We calculated the work function and density of states near the Fermi level of 8 films with (11-20) faces. The method was PBE, and the runs were done in VASP 6.6.1.

| crystal | crystal structure | film | work function (eV) | DOS within 0.2 eV of the Fermi level (states/eV per atom) |
|---|---|---|---|---|
| Ir(11-20) | hcp | 4.1 Å | 5.04 | 1.746 |
| WN(11-20) | – | 7 Å, W at the surface | 4.52 | 0.637 |
| W6Mo(11-20) | R-3 | 17.9 Å | 4.44 | 0.612 |
| Ti2Cu3W(11-20) | – | 8 Å, W at the surface | 4.25 | 1.005 |
| AlAg(11-20) | R-3m | 10.4 Å | 4.23 | 0.385 |
| NbN(11-20) | WC type | 10.3 Å | 4.06 | 0.477 |
| TaC(11-20) | P6_3/mmc | 5.6 Å | 4.02 | 0.414 |
| ZrTi3N4(11-20) | R-3m | 4.6 Å | 3.11 | 0.526 |

In the table, Ir(11-20) has the largest work function. That value is 5.04 eV. At the other end sits ZrTi3N4(11-20), with 3.11 eV. Put the density of states near the Fermi level next to the work function. Where the density of states near the Fermi level is higher, the work function is mostly larger as well. ZrTi3N4(11-20) and AlAg(11-20) break the pattern. The density of states near the Fermi level of ZrTi3N4(11-20) is higher: 0.526 states/eV per atom against 0.385 states/eV per atom. But its work function is smaller: 3.11 eV against 4.23 eV. Group the crystals. The 3 that contain nitrogen have a mean work function of 3.90 eV. The remaining ones have a mean of 4.40 eV.